**Computed formation energies: crystals that contain selenium**

The formation energies of 10 crystals that contain selenium in this table come from rev-vdW-DF2 calculations in VASP. Mean atomic mass is fixed by the formula, so it is not a result of these calculations.

<table>
<tr><th>crystal</th><th>formation energy (eV/atom)</th><th>mean atomic mass (u)</th></tr>
<tr><td>Nb2W2Te7Se (P3m1)</td><td>-0.28</td><td>127</td></tr>
<tr><td>TaPt2Se6 (P-3m1)</td><td>-0.48</td><td>116</td></tr>
<tr><td>In5BiSe9 (Cm)</td><td>-0.47</td><td>100</td></tr>
<tr><td>SnAs2Te2Se2 (R3m)</td><td>-0.16</td><td>97</td></tr>
<tr><td>ZrHf3Se4S4 (P3m1)</td><td>-1.53</td><td>89</td></tr>
<tr><td>Ge2TeSe (P2_1/m)</td><td>-0.15</td><td>88</td></tr>
<tr><td>Ge8Te4Se3S (Pm)</td><td>-0.15</td><td>85</td></tr>
<tr><td>VSe2 (R3m)</td><td>-0.72</td><td>70</td></tr>
<tr><td>TiSe2 (CdI2 type)</td><td>-1.15</td><td>69</td></tr>
<tr><td>As4SeS (P-3m1)</td><td>-0.05</td><td>68</td></tr>
</table>

Formation energy ranges from -1.53 eV/atom for ZrHf3Se4S4 to -0.05 eV/atom for As4SeS. Here the formation energy says little about the mean atomic mass. Averaged over the 4 crystals that contain tellurium, the formation energy is -0.18 eV/atom. The remaining crystals average -0.73 eV/atom.